Computed minimum direct gap, estimated Vickers hardness and transverse speed of sound across crystals that contain gallium

Here are 8 crystals that contain gallium with their minimum direct gap, estimated Vickers hardness and transverse speed of sound, all calculated with PBE in the unnamed code.

| crystal | minimum direct gap (eV) | estimated Vickers hardness (GPa) | transverse speed of sound (km/s) |
|---|---|---|---|
| Ga5InAs3P3 (P31m) | 0.36 | 6.2 | 2.96 |
| GaBPN (P3m1) | 0.42 | 17.6 | 5.18 |
| GaAlSb2 (Pmn2_1) | 0.45 | 4.4 | 2.50 |
| Ga3AlAs4 (P-4m2) | 0.53 | 6.1 | 2.94 |
| Ga3InN4 (P3m1) | 0.59 | 12.6 | 3.69 |
| Ga2AsP (Cm) | 0.81 | 6.9 | 3.16 |
| GaAlAs2 (Pmn2_1) | 0.94 | 6.1 | 3.05 |
| GaAlP2 (Pmn2_1) | 1.65 | 7.4 | 3.94 |

As a rule, though not a strict one, a crystal with a higher transverse speed of sound also has a higher estimated Vickers hardness. Compare GaAlAs2 with Ga5InAs3P3. The transverse speed of sound is 3.05 km/s for GaAlAs2 and 2.96 km/s for Ga5InAs3P3. The estimated Vickers hardness is 6.1 GPa and 6.2 GPa. So GaAlAs2 has the higher transverse speed of sound and yet the lower estimated Vickers hardness. Take GaAlP2 3.94 km/s, GaAlAs2 3.05 km/s, GaAlSb2 2.50 km/s: one element moves down its group, and each step lowers the transverse speed of sound.